**The calculated density and elastic constant C13 of a set of crystals of space group P3m1**

What follows is a set of 9 crystals of space group P3m1, with the density and elastic constant C13 of each worked out by calculation with SevenNet-0 in SevenNet 0.13.0.

```
crystal	density (g/cm³)	C13 (GPa)
Ge11Sn	5.11	33.6
Zn6Hg2SeS7	5.12	38.8
Cd8Te4Se3S	5.34	28.4
LaLuO3	8.14	75.3
ZrHfTiPb3O9	8.45	68.2
In2NiAgPd	9.01	70.3
Hf2TiPb3O9	9.27	73.6
MnCo9PtRu	10.70	152.4
InNiAu	12.26	96.1
```

The elastic constant C13 spans the range from 28.4 GPa for Cd8Te4Se3S to 152.4 GPa for MnCo9PtRu. The density and the elastic constant C13 move together for most of these crystals, a higher density generally coming with a higher elastic constant C13. The comparison of In2NiAgPd with LaLuO3 goes against the trend. With 9.01 g/cm³ to 8.14 g/cm³, In2NiAgPd has the higher density, but with 70.3 GPa to 75.3 GPa, its elastic constant C13 is the lower of the two.